Summary of calculated elastic constant C11, lattice parameter a and Debye temperature in crystals of the CsCl type that contain indium

We calculated the elastic constant C11, lattice parameter a and Debye temperature of 6 crystals of the CsCl type that contain indium with PET-OMat-S, using UPET 0.3.1, and collect the results here.

```
crystal  C11 (GPa)  a (Å)  elastic Debye temperature (K)
LaIn         51.32  3.961                          157.2
InPt        151.25  3.319                          175.6
LiIn         41.53  3.406                          233.7
InNi        142.03  3.147                          274.6
InCo        151.01  3.125                          294.9
InRu        211.28  3.235                          326.3
```

- In this table, LaIn has the largest lattice parameter a, at 3.961 Å, and InCo the smallest, at 3.125 Å.
- The Debye temperature and the lattice parameter a tend to move in opposite directions, so a higher Debye temperature usually comes with a smaller lattice parameter a.
- Compare LiIn and InPt. The Debye temperature is higher for LiIn (233.7 K against 175.6 K), but the lattice parameter a of LiIn is larger (3.406 Å against 3.319 Å), contrary to the trend.